The table below lists ionisation energy, mean nearest-neighbour distance and minimum direct gap for 8 films that contain barium, all calculated with PBEsol in VASP.

| crystal | crystal structure | film | ionisation energy (eV) | mean nearest-neighbour distance (Å) | minimum direct gap (eV) |
|---|---|---|---|---|---|
| BaO(001) | rock salt | 16.8 Å | 3.164 | 2.63 | 2.1 |
| BaSbBr(010) | Fdd2 | 7.7 Å | 3.237 | 2.98 | 0.3 |
| BaAg2S2(11-20) | P-3m1 | 6.5 Å | 3.943 | 2.61 | 1.1 |
| BaCeO3(001) | Pnma | 6.2 Å | 4.839 | 2.23 | 2.1 |
| Ba2MgSO6(110) | Fm-3m | 8.2 Å | 5.043 | 1.94 | 1.2 |
| Ba2TaBiO6(010) | C2/m | 12.1 Å | 5.178 | 2.13 | 2.5 |
| BaSrZr2O6(100) | I-42m | 11.6 Å | 5.854 | 2.14 | 3.6 |
| BaSrHfTiO6(100) | I-4 | 11.4 Å | 6.101 | 2.06 | 2.9 |

The minimum direct gap and the ionisation energy move in the same direction for most of these crystals, with a larger minimum direct gap generally meaning a higher ionisation energy. The tendency does not hold for BaO(001) compared with BaAg2S2(11-20). Although the minimum direct gap of BaO(001) is larger, at 2.1 eV against 1.1 eV, its ionisation energy of 3.164 eV is lower than the 3.943 eV of BaAg2S2(11-20).